# Table of formation energy and band gap, crystals of space group Pm that contain lead

This memo covers 16 crystals of space group Pm that contain lead. For each, formation energy and band gap were calculated with PBEsol, using GPAW 26.7.0.

| crystal | formation energy (eV/atom) | band gap (eV) |
|---|---|---|
| Zr2TiPb3O9 | -2.4745 | 2.45 |
| Ti2SnPb3O9 | -2.0575 | 2.17 |
| Ba3PbS4O12 | -2.0205 | 4.14 |
| Cs4Pb4BrCl11 | -1.5538 | 3.06 |
| CsK3Pb2O6 | -1.2745 | 1.39 |
| Zn2Pb2Se3S | -0.5223 | 0.75 |
| Zn2Pb2TeSe3 | -0.4525 | 0.61 |
| SnPbTeSe | -0.3835 | 0.00 |
| HgPb3SeS3 | -0.3395 | 0.24 |
| Hg2Pb2TeSe3 | -0.2888 | 0.57 |
| CoNi3SiPb3 | 0.0201 | 0.00 |
| SiGe18Pb | 0.0464 | 0.00 |
| Si7Ge3PbC5 | 0.2687 | 0.00 |
| Si2Ge3Pb2C | 0.4207 | 0.00 |
| GePb2C | 0.5924 | 0.00 |
| Si2Pb3C3 | 0.8428 | 0.00 |

The formation energy of Si2Pb3C3 is the highest in the set (0.8428 eV/atom). The formation energy of Zr2TiPb3O9 is the lowest (-2.4745 eV/atom). The trend is negative. Crystals whose band gap is larger usually show a lower formation energy. Ba3PbS4O12 and Zr2TiPb3O9 go against this. Ba3PbS4O12 has the larger band gap (4.14 eV against 2.45 eV), yet its formation energy is higher: -2.0205 eV/atom against -2.4745 eV/atom. The 4 crystals that contain oxygen have a mean formation energy of -1.9567 eV/atom. The others average -0.1124 eV/atom.